**Computed volume per atom, effective electron mass, effective hole mass and band gap for a set of crystals that contain oxygen**

For each of 14 crystals that contain oxygen, the volume per atom, effective electron mass, effective hole mass and band gap were calculated using PBEsol as implemented in VASP 6.6.1, and the results are collected in the following table.

\begin{tabular}{lrrrr}
\hline
crystal & volume per atom (Å³) & electron mass (mₑ) & hole mass (mₑ) & band gap (eV) \\
\hline
MgCdO2 (P3m1) & 14.03 & 0.2 & 0.636 & 0.75 \\
Ba2Ca3As2O2 (I4/mmm) & 24.10 & 0.6 & 0.835 & 1.09 \\
HfAl2O5 (Cmcm) & 11.00 & 0.4 & 1.047 & 5.00 \\
YAlO3 (P6\_3/mmc) & 11.67 & 0.4 & 1.159 & 3.60 \\
KTaO3 (Fd-3m) & 14.78 & 0.7 & 1.306 & 3.38 \\
LaSiO (R-3m) & 19.64 & 0.3 & 1.400 & 0.48 \\
Si2SnPbO8 (Imm2) & 10.48 & 0.2 & 1.479 & 1.22 \\
ZrSi2GeN4O2 (P1) & 13.67 & 1.4 & 1.536 & 3.32 \\
MgZr2PbO6 (Pmm2) & 14.22 & 0.5 & 1.642 & 2.73 \\
NaSc2AgO4 (C2/m) & 12.00 & 0.5 & 1.813 & 2.28 \\
CsRb3O4 (C2) & 22.67 & 0.6 & 2.136 & 1.78 \\
Ni3SO6 (R3) & 9.05 & 1.8 & 2.363 & 0.36 \\
Zr3SnO8 (R-3) & 11.49 & 0.8 & 3.096 & 3.32 \\
NaReO4 (I4\_1/a) & 13.94 & 3.3 & 3.108 & 3.50 \\
\hline
\end{tabular}

- Zr3SnO8 and NaReO4 have almost the same effective hole mass (3.096 mₑ and 3.108 mₑ) but clearly different values of effective electron mass (0.8 mₑ and 3.3 mₑ).
- In most cases, a crystal whose effective hole mass is larger also has an effective electron mass that is larger.
- The trend does not hold for Si2SnPbO8 and Ba2Ca3As2O2. The effective hole mass is larger for Si2SnPbO8 (1.479 mₑ) than for Ba2Ca3As2O2 (0.835 mₑ), but the effective electron mass of Si2SnPbO8, 0.2 mₑ, is smaller than the 0.6 mₑ of Ba2Ca3As2O2.